What we had here were 9 films that contain cobalt, and for each of them we calculated the maximum atomic spin moment, work function and density of states near the Fermi level with PBE+rVV10L, using VASP 6.6.1. All the crystal structures had been relaxed beforehand with PBE, and those were the structures the calculations used.

\begin{tabular}{lrrrrr}
\hline
crystal & crystal structure & film & max. spin moment of an atom (μB) & work function (eV) & DOS within 0.2 eV of the Fermi level (states/eV per atom) \\
\hline
Al6Co2Cu4Pt3(001) & – & 13 Å, Co at the surface & 0.942 & 4.27 & 0.647 \\
Fe2Co3Pt(100) & – & 8 Å, Pt at the surface & 2.785 & 4.98 & 1.067 \\
CoCu(11-20) & R-3m & 7.5 Å & 1.841 & 4.47 & 1.069 \\
FeCo(100) & – & 8 Å, Fe at the surface & 2.922 & 4.16 & 1.077 \\
AlCoNi3Pt(100) & – & 13 Å, Al at the surface & 1.817 & 4.80 & 1.145 \\
CoNi3Pt2(100) & – & 13 Å, Pt at the surface & 1.971 & 5.26 & 1.392 \\
CoNi3PdPt(100) & – & 13 Å, Pd at the surface & 1.951 & 4.97 & 1.399 \\
CoNi3PtRu(100) & – & 13 Å, Ru at the surface & 1.966 & 5.13 & 1.411 \\
Co2Ir(110) & – & 8 Å, Ir at the surface & 1.731 & 5.23 & 1.422 \\
\hline
\end{tabular}

Between work function and maximum atomic spin moment we found no clear relation in this table. Looking down the maximum atomic spin moment column, FeCo(100) came out on top with 2.922 μB, while Al6Co2Cu4Pt3(001) was at the other end with 0.942 μB. Fe2Co3Pt(100) and CoNi3PdPt(100) had nearly the same work function, 4.98 eV and 4.97 eV, but clearly different maximum atomic spin moments, 2.785 μB and 1.951 μB.